Calculated formation energy, lattice parameter c, volume per atom and density of states near the Fermi level of crystals of space group P4_2/mmc that contain tungsten

The table lists the formation energy, lattice parameter c, volume per atom and density of states near the Fermi level of 6 crystals of space group P4_2/mmc that contain tungsten. All values were calculated with r2SCAN in the unnamed plane-wave code.

```json
[
  {"crystal": "Ti2AlW", "formation energy (eV/atom)": -0.1534, "c (Å)": 5.12, "volume per atom (Å³)": 15.950, "DOS within 0.2 eV of the Fermi level (states/eV per atom)": 1.377},
  {"crystal": "Ta2AlW", "formation energy (eV/atom)": -0.1298, "c (Å)": 5.12, "volume per atom (Å³)": 16.606, "DOS within 0.2 eV of the Fermi level (states/eV per atom)": 1.135},
  {"crystal": "ReW3", "formation energy (eV/atom)": 0.1326, "c (Å)": 5.05, "volume per atom (Å³)": 15.809, "DOS within 0.2 eV of the Fermi level (states/eV per atom)": 0.725},
  {"crystal": "TaW3", "formation energy (eV/atom)": 0.0654, "c (Å)": 5.11, "volume per atom (Å³)": 16.589, "DOS within 0.2 eV of the Fermi level (states/eV per atom)": 0.624},
  {"crystal": "AlWMo2", "formation energy (eV/atom)": -0.2016, "c (Å)": 5.00, "volume per atom (Å³)": 15.200, "DOS within 0.2 eV of the Fermi level (states/eV per atom)": 0.425},
  {"crystal": "W3Mo", "formation energy (eV/atom)": 0.1049, "c (Å)": 5.02, "volume per atom (Å³)": 16.081, "DOS within 0.2 eV of the Fermi level (states/eV per atom)": 0.370}
]
```

Crystals with a larger lattice parameter c mostly have a higher density of states near the Fermi level as well. TaW3 is an exception. Its lattice parameter c is larger than that of ReW3, 5.11 Å against 5.05 Å. Yet its density of states near the Fermi level is lower, 0.624 states/eV per atom against 0.725 states/eV per atom.